# Table of shear modulus, density and Poisson's ratio for crystals of space group P2_1/m

Here we collect 8 crystals of space group P2_1/m and list their shear modulus, density and Poisson's ratio. All values were calculated with PET-MAD-S 1.6+D3(BJ), using UPET 0.3.1.

```
crystal,shear modulus (GPa),density (g/cm³),Poisson's ratio
ZrS3,25.96,3.734,0.22
HfTiN2Cl2,32.59,4.987,0.22
AlB3P2N2,30.73,2.362,0.25
W2TeSe3,28.08,9.197,0.23
TiS3,25.42,3.249,0.24
Mo2TeSe2S,25.28,6.577,0.21
GeSn2N4,40.62,5.739,0.37
Sb2SeSI2,10.62,5.430,0.28
```

If we sort the table by density, W2TeSe3 comes out on top with 9.197 g/cm³ and AlB3P2N2 at the bottom with 2.362 g/cm³. The density and the Poisson's ratio of these crystals do not follow each other in any clear way. Among the crystals that contain selenium, of which there are 3, the density averages 7.068 g/cm³. The rest of the table averages 4.014 g/cm³.

Calculations of this kind do not show whether all of these crystals can be made. Some of them exist only on paper.